### Effective electron mass, minimum direct gap and effective hole mass of crystals that contain lithium

We calculated the effective electron mass, minimum direct gap and effective hole mass of 10 crystals that contain lithium at the PBEsol level with VASP. The values are listed in the table below.

| crystal | structure | electron mass (mₑ) | minimum direct gap (eV) | hole mass (mₑ) |
|---|---|---|---|---|
| LiLaW2S8 | I-4 | 0.98 | 0.884 | 1.30 |
| Li8GeO6 | P6_3cm | 0.61 | 3.617 | 2.22 |
| Li2O | Pn-3m | 0.53 | 3.163 | 2.10 |
| KLiTaNbS6 | R3 | 0.49 | 0.690 | 1.02 |
| Li2CuCl3 | P-3m1 | 0.42 | 2.464 | 2.48 |
| CaLi2Ta2O7 | I4/mmm | 0.41 | 2.546 | 1.61 |
| Li3As | P6/mmm | 0.38 | 1.142 | 0.58 |
| Na2LiBr2Cl | P3m1 | 0.35 | 4.281 | 1.00 |
| NaLiSe2 | P6_3/mmc | 0.28 | 0.479 | 0.65 |
| LiGaSe2 | I-42d | 0.23 | 2.118 | 0.41 |

On the whole, the effective electron mass tends to be larger where the effective hole mass is larger. The trend does not hold for Li2CuCl3 and LiLaW2S8. The effective hole mass is larger for Li2CuCl3 (2.48 mₑ) than for LiLaW2S8 (1.30 mₑ), but the effective electron mass of Li2CuCl3, 0.42 mₑ, is smaller than the 0.98 mₑ of LiLaW2S8. The values of effective electron mass span the interval between 0.23 mₑ, for LiGaSe2, and 0.98 mₑ, for LiLaW2S8.